**Point defects in crystals that contain iron: distance to the site's neighbours, change in volume per atom, density of states near the Fermi level and maximum atomic spin moment**

The table lists the distance to the site's neighbours, change in volume per atom, density of states near the Fermi level and maximum atomic spin moment of 10 point defects in crystals that contain iron, calculated with r2SCAN in the unnamed code.

```
crystal     crystal structure                      defect  mean distance to neighbours (Å)  change in volume (%)  DOS within 0.4 eV of the Fermi level (states/eV per atom)  max. spin moment of an atom (μB)
ThFe2             cubic Laves                    12.5% Hf                            3.065                  -2.1                                                      1.084                              2.51
Fe                        fcc                    12.5% Co                            2.565                  -1.7                                                      0.911                              2.91
FePd3              Cu3Au type                    12.5% Ni                            2.729                  -0.3                                                      0.774                              3.57
Fe5SiB2                I4/mcm  Ni-doped, cell of 32 atoms                            2.143                  -0.3                                                      0.536                              2.59
FeNi4Pd2Pt               P4mm  Ir-doped, cell of 32 atoms                            2.622                  -0.2                                                      0.908                              3.27
FeCo2Si               Heusler  Ni-doped, cell of 32 atoms                            2.418                  -0.1                                                      0.343                              3.11
Fe11Si5                 Pm-3m                      10% Sb                            2.523                   2.8                                                      0.760                              2.73
FeCo6Pt7               P4/mmm                    14.3% Pb                            2.894                   5.4                                                      0.805                              3.32
Mn2Fe3Ni7                Fmmm                    14.3% Ag                            2.645                   5.4                                                      0.644                              3.68
Fe2O3                    R-3c  Ni-doped, cell of 40 atoms                            2.063                  13.7                                                      0.302                              4.07
```

A larger distance to the site's neighbours tends to go with a higher density of states near the Fermi level. One exception is FePd3 with 12.5% Ni. Its distance to the site's neighbours is larger than that of Fe with 12.5% Co, 2.729 Å against 2.565 Å, but its density of states near the Fermi level is lower, 0.774 states/eV per atom against 0.911 states/eV per atom. The 3 crystals that contain silicon have a mean distance to the site's neighbours of 2.361 Å, the others one of 2.655 Å. ThFe2 with 12.5% Hf has the largest distance to the site's neighbours, 3.065 Å, and Ni-doped Fe2O3 the smallest, 2.063 Å.